Table of longitudinal speed of sound and density for crystals that contain strontium

These are calculated values, not measured ones: longitudinal speed of sound and density for 18 crystals that contain strontium, computed with r2SCAN using the unnamed plane-wave code. Unlike the other columns, the mean atomic mass comes from the formula, not from the calculations.

| crystal | structure | longitudinal speed of sound (km/s) | mean atomic mass (u) | density (g/cm³) |
|---|---|---|---|---|
| SrNiWAs2 | I-4m2 | 3.78 | 96.00 | 7.905 |
| BaSr2CaSb2O | I4mm | 3.85 | 87.45 | 4.632 |
| SrTaNiAs2 | I-4m2 | 3.88 | 95.42 | 7.655 |
| BaSrCa2Sb2O | Imm2 | 4.00 | 80.66 | 4.470 |
| BaSrCu2Ge6 | Amm2 | 4.33 | 78.78 | 6.357 |
| BaSrMn2F12 | R-3m | 4.72 | 35.18 | 4.476 |
| BaSrO2 | P-3m1 | 4.81 | 64.24 | 5.704 |
| BaSrO2 | P-6m2 | 4.81 | 64.24 | 5.708 |
| SrCeO3 | P3m1 | 5.11 | 55.15 | 5.970 |
| SrMgSi | P-6m2 | 5.17 | 46.67 | 2.770 |
| Sr3Cu2PbO6 | P-1 | 5.17 | 57.76 | 6.563 |
| Sr2LiReO6 | Fm-3m | 5.39 | 46.44 | 6.382 |
| SrO2 | I4/mmm | 5.65 | 39.87 | 4.755 |
| SrSi2 | CdI2 type | 5.74 | 47.93 | 3.385 |
| SrNb2PbO6 | Fm-3m | 6.18 | 57.66 | 7.218 |
| Sr2ZrTiO6 | Amm2 | 6.83 | 41.03 | 5.119 |
| Sr3ZrTiRuO9 | P3m1 | 7.40 | 43.13 | 5.637 |
| SrGeO3 | cubic perovskite | 7.73 | 41.65 | 6.287 |

Of all entries, SrGeO3 has the highest longitudinal speed of sound (7.73 km/s), while the longitudinal speed of sound of SrNiWAs2 is lowest (3.78 km/s). There is a tendency for the mean atomic mass to be lower where the longitudinal speed of sound is higher. SrNb2PbO6 and BaSrMn2F12 go against this: the longitudinal speed of sound of SrNb2PbO6 is higher (6.18 km/s against 4.72 km/s), yet its mean atomic mass is higher (57.66 u against 35.18 u). A close match in longitudinal speed of sound does not mean a close mean atomic mass. BaSrMn2F12 and BaSrO2 (P-3m1) have 4.72 km/s and 4.81 km/s, but 35.18 u and 64.24 u. Of these crystals, 6 contain barium. Their mean longitudinal speed of sound is 4.42 km/s, while the others have a mean of 5.67 km/s.